This table covers 9 films that contain caesium. For each, it gives the ionisation energy, minimum direct gap and mean nearest-neighbour distance, calculated with PBEsol in GPAW.

| crystal | crystal structure | film | ionisation energy (eV) | minimum direct gap (eV) | mean nearest-neighbour distance (Å) |
|---|---|---|---|---|---|
| Cs2SiF6(110) | Fm-3m | 6.3 Å | 7.85 | 6.507 | 2.011 |
| Cs2SnCl6(110) | Fm-3m | 3.7 Å | 7.00 | 3.137 | 2.668 |
| CsLi2Cl3(110) | Cmcm | 21.9 Å | 6.96 | 5.329 | 2.512 |
| CsRbCl2(001) | – | 14 Å, Rb at the surface | 6.04 | 4.669 | 3.298 |
| CsTlP2S6(100) | Imm2 | 14.2 Å | 5.68 | 1.675 | 2.288 |
| CsBr(001) | rock salt | 14.4 Å | 5.67 | 4.270 | 3.563 |
| Cs2NaBr3(11-20) | P-3m1 | 4.7 Å | 5.64 | 4.144 | 3.117 |
| CsRbSiI5Br(010) | Imm2 | 4.0 Å | 5.49 | 1.006 | 2.839 |
| CsInTe3(010) | P2_1/c | 13.3 Å | 4.26 | 1.223 | 2.988 |

In most cases, a higher ionisation energy goes with a larger minimum direct gap. Compare Cs2SnCl6(110) with CsRbCl2(001). The ionisation energy of Cs2SnCl6(110) is higher, at 7.00 eV against 6.04 eV. But its minimum direct gap is smaller, at 3.137 eV against 4.669 eV. The 3 crystals that contain chlorine have a mean ionisation energy of 6.67 eV. The others have a mean of 5.76 eV. With similar ionisation energies of 5.68 eV and 5.64 eV, CsTlP2S6(100) and Cs2NaBr3(11-20) still differ in minimum direct gap, at 1.675 eV and 4.144 eV.